Crystals that contain germanium: minimum direct gaps

The table lists the minimum direct gaps of 9 crystals that contain germanium, calculated with PBE in ABINIT 10.8.3. All structures had been relaxed with r2SCAN prior to these calculations. The mean atomic mass is not a calculated quantity. It follows directly from the chemical formula.

| crystal | minimum direct gap (eV) | mean atomic mass (u) |
|---|---|---|
| CsGeI3 (cubic perovskite) | 0.559 | 117.25 |
| Si3Ge5 (Cm) | 0.184 | 55.93 |
| SiGe (wurtzite) | 0.451 | 50.36 |
| Si3Ge (Pmma) | 0.629 | 39.22 |
| GeO2 (rutile) | 1.728 | 34.88 |
| GeO2 (I-42d) | 4.120 | 34.88 |
| GeO2 (P3_221) | 3.585 | 34.88 |
| Mg2SiGeN4 (Pc) | 3.753 | 25.67 |
| Si2GeO6 (C2/c) | 3.926 | 24.98 |

Among the listed crystals, minimum direct gap is largest for GeO2 (I-42d) (4.120 eV) and smallest for Si3Ge5 (0.184 eV). A higher mean atomic mass is mostly accompanied by a smaller minimum direct gap. Compared with Mg2SiGeN4, GeO2 (I-42d) has a higher mean atomic mass (34.88 u against 25.67 u), while its minimum direct gap is larger (4.120 eV against 3.753 eV). Averaged over the 4 crystals that contain oxygen, the minimum direct gap is 3.340 eV. The other crystals average 1.115 eV.